# Gap between filled and empty levels and maximum shift of a host atom across point defects in crystals that contain hafnium

Each row holds one of 9 point defects in crystals that contain hafnium, with its gap between filled and empty levels and maximum shift of a host atom as calculated by PBEsol in Quantum ESPRESSO.

<table>
<tr><th>crystal</th><th>crystal structure</th><th>defect</th><th>gap between filled and empty levels (eV)</th><th>max. shift of a host atom (Å)</th></tr>
<tr><td>ZrHfSe4</td><td>–</td><td>Hf vacancy, sheet, cell of 23 atoms</td><td>0.00</td><td>0.80</td></tr>
<tr><td>HfTiO4</td><td>P2_1</td><td>O interstitial, cell of 25 atoms</td><td>2.43</td><td>0.60</td></tr>
<tr><td>Zr3HfO8</td><td>I-42m</td><td>H interstitial, cell of 25 atoms</td><td>0.00</td><td>0.52</td></tr>
<tr><td>Sr2HfSnO6</td><td>I4/m</td><td>O vacancy (4-fold site), cell of 29 atoms</td><td>2.58</td><td>0.32</td></tr>
<tr><td>HfWO5</td><td>Pmc2_1</td><td>Li interstitial, cell of 29 atoms</td><td>0.00</td><td>0.27</td></tr>
<tr><td>HfO2</td><td>P4_2/nmc</td><td>Hf interstitial, −3% biaxial strain in the (001) plane, cell of 25 atoms</td><td>0.89</td><td>0.23</td></tr>
<tr><td>ZrHf3O8</td><td>Amm2</td><td>Hf interstitial, cell of 25 atoms</td><td>1.05</td><td>0.22</td></tr>
<tr><td>Hf2SiGeO8</td><td>I-4</td><td>Ge-on-Hf antisite (site 2 of 2), cell of 24 atoms</td><td>2.18</td><td>0.22</td></tr>
<tr><td>HfSiC2</td><td>R3m</td><td>H interstitial, cell of 29 atoms</td><td>0.00</td><td>0.13</td></tr>
</table>

Averaged over the 3 crystals that contain zirconium, the gap between filled and empty levels comes to 0.35 eV. The other crystals give a mean of 1.35 eV. Across these crystals, the maximum shift of a host atom and the gap between filled and empty levels do not relate in any obvious pattern.